This table contains calculated values of bulk modulus, transverse speed of sound and lattice parameter a for 7 crystals of space group Im-3. All calculations were done in SevenNet using SevenNet-0.

| crystal | bulk modulus (GPa) | transverse speed of sound (km/s) | a (Å) |
|---|---|---|---|
| RhSb3 | 87.65 | 1.7 | 9.3774 |
| TaAl12 | 85.78 | 2.5 | 7.6007 |
| CoSb3 | 81.52 | 1.6 | 9.1301 |
| FeSb3 | 79.02 | 1.6 | 9.1387 |
| TiAl12 | 77.39 | 2.7 | 7.5753 |
| NiSb3 | 75.80 | 1.5 | 9.2286 |
| PdSb3 | 64.00 | 1.3 | 9.5275 |

The lattice parameter a and the transverse speed of sound tend to change in opposite directions: crystals with a larger lattice parameter a mostly have a lower transverse speed of sound. This does not hold for RhSb3 and CoSb3: RhSb3 has the larger lattice parameter a of the two, 9.3774 Å compared with 9.1301 Å, while its transverse speed of sound of 1.7 km/s is higher than the 1.6 km/s of CoSb3. Of all crystals in the table, PdSb3 has the largest lattice parameter a, at 9.5275 Å. TiAl12 has the smallest, at 7.5753 Å.